### Results for nitrogen-doped crystals that contain oxygen: gap between filled and empty levels and maximum atomic spin moment

The table lists gap between filled and empty levels and maximum atomic spin moment for 16 nitrogen-doped crystals that contain oxygen, calculated with PBE0@PBE in GPAW. These calculations use structures previously relaxed with PBEsol.

<table>
<tr><th>crystal</th><th>crystal structure</th><th>defect</th><th>gap between filled and empty levels (eV)</th><th>max. spin moment of an atom (μB)</th></tr>
<tr><td>Ba2ZrSnO6</td><td>P4/mmm</td><td>N-doped, cell of 40 atoms</td><td>2.67</td><td>0.25</td></tr>
<tr><td>ZrHf3O8</td><td>Amm2</td><td>N-doped, cell of 24 atoms</td><td>2.27</td><td>0.22</td></tr>
<tr><td>SiGeO4</td><td>C2</td><td>N-doped, cell of 36 atoms</td><td>3.62</td><td>0.29</td></tr>
<tr><td>Ba2ZrHfO6</td><td>P4/mmm</td><td>N-doped, cell of 30 atoms</td><td>2.64</td><td>0.25</td></tr>
<tr><td>SnSiO4</td><td>Cmmm</td><td>N-doped, cell of 24 atoms</td><td>3.96</td><td>0.31</td></tr>
<tr><td>GaInO3</td><td>R32</td><td>N-doped, cell of 40 atoms</td><td>2.88</td><td>0.27</td></tr>
<tr><td>Al4CO4</td><td>Cmc2_1</td><td>N-doped, cell of 36 atoms</td><td>2.72</td><td>0.22</td></tr>
<tr><td>ZnSiO3</td><td>Imm2</td><td>N-doped, cell of 30 atoms</td><td>3.18</td><td>0.26</td></tr>
<tr><td>Al2O3</td><td>R-3c</td><td>N-doped, cell of 40 atoms</td><td>3.60</td><td>0.27</td></tr>
<tr><td>GeO2</td><td>I4_1/amd</td><td>N-doped, cell of 30 atoms</td><td>3.94</td><td>0.30</td></tr>
<tr><td>SiO2</td><td>P4_2/mnm</td><td>N-doped, cell of 24 atoms</td><td>3.45</td><td>0.29</td></tr>
<tr><td>RbTlO</td><td>P4/nmm</td><td>N-doped, cell of 24 atoms</td><td>1.98</td><td>0.26</td></tr>
<tr><td>SnO2</td><td>P4_2/mnm</td><td>N-doped, cell of 24 atoms</td><td>3.47</td><td>0.31</td></tr>
<tr><td>SrBi2O6</td><td>P-31m</td><td>N-doped, cell of 27 atoms</td><td>2.94</td><td>0.33</td></tr>
<tr><td>La2O3</td><td>P-3m1</td><td>N-doped, −1% biaxial strain in the (0001) plane, cell of 30 atoms</td><td>2.59</td><td>0.27</td></tr>
<tr><td>Al3GaO6</td><td>Cm</td><td>N-doped, cell of 30 atoms</td><td>3.91</td><td>0.29</td></tr>
</table>

As a rule, though not without exceptions, a crystal with a larger maximum atomic spin moment also has a larger gap between filled and empty levels. The comparison between N-doped SrBi2O6 and N-doped SiGeO4 breaks the pattern. The maximum atomic spin moment is 0.33 μB for N-doped SrBi2O6 and 0.29 μB for N-doped SiGeO4, but the gap between filled and empty levels of N-doped SrBi2O6, 2.94 eV, is smaller than the 3.62 eV found for N-doped SiGeO4.

The 3 crystals that contain zirconium have a mean gap between filled and empty levels of 2.53 eV. The others average 3.25 eV. N-doped SnSiO4 has the largest gap between filled and empty levels (3.96 eV), N-doped RbTlO the smallest (1.98 eV).